With EAM in LAMMPS, the lattice parameter a and density were calculated for 6 crystals of space group Im-3m that contain tungsten, and the table collects the results. No calculation is needed for the mean atomic mass, which follows from the formula.

| crystal | a (Å) | mean atomic mass (u) | density (g/cm³) |
|---|---|---|---|
| WMo7 | 6.31 | 106.9 | 11.318 |
| W3Mo5 | 6.33 | 128.9 | 13.519 |
| Ag5W3 | 6.44 | 136.4 | 13.562 |
| TaW7 | 6.36 | 183.5 | 18.979 |
| Au3W5 | 6.47 | 188.8 | 18.503 |
| Au5W3 | 6.49 | 192.0 | 18.658 |

Of the crystals listed, Au5W3 has the largest lattice parameter a, at 6.49 Å, and WMo7 the smallest lattice parameter a, at 6.31 Å. Crystals with a higher mean atomic mass tend to have a larger lattice parameter a as well. A counterexample is TaW7, whose mean atomic mass of 183.5 u is higher than the 136.4 u of Ag5W3, while its lattice parameter a, 6.36 Å, is smaller than the 6.44 Å found for Ag5W3.